## Table of formation energy, net spin moment per atom outside the frozen 4f shells and volume per atom for crystals of four elements

Calculations with PBE in VASP give the formation energy, net spin moment per atom outside the frozen 4f shells and volume per atom of the 11 crystals of four elements shown in the table.

| crystal | structure | formation energy (eV/atom) | net moment per atom, without frozen 4f (μB) | volume per atom (Å³) |
|---|---|---|---|---|
| Ho5Co18Ni3B4 | P6/mmm | −0.289 | 0.64 | 12.5 |
| DyV2Fe5Co5 | Imm2 | −0.092 | 1.02 | 12.6 |
| Pr5Mn19B2C4 | P6/mmm | 0.072 | 0.99 | 13.2 |
| Sm3Y3V3Fe20 | R3m | −0.023 | 1.17 | 15.2 |
| Tb7InNi4Si12 | P4/m | −0.734 | 0.00 | 17.6 |
| RbErFe4As4 | Cmmm | −0.292 | 0.00 | 17.7 |
| DyTm5Mn6Si6 | Imm2 | −0.501 | 0.00 | 17.8 |
| PrMnAl2Sn2 | Cmcm | −0.186 | 0.00 | 22.0 |
| HoNiSn3Sb | Cmmm | −0.345 | 0.00 | 23.7 |
| Nd10CrSi3Ge2 | Fmm2 | −0.464 | 0.06 | 27.0 |
| RbDyCoTe3 | Cmcm | −1.062 | 0.00 | 34.6 |

As a rule, though not without exception, a crystal with a higher formation energy also has a larger net spin moment per atom outside the frozen 4f shells. An exception: PrMnAl2Sn2 has a higher formation energy than Nd10CrSi3Ge2 (−0.186 eV/atom and −0.464 eV/atom), but the net spin moment per atom outside the frozen 4f shells of PrMnAl2Sn2, 0.00 μB, is smaller than that of Nd10CrSi3Ge2, 0.06 μB. Of the crystals in the table, 3 contain iron. Their mean formation energy is −0.136 eV/atom, against −0.439 eV/atom for the others.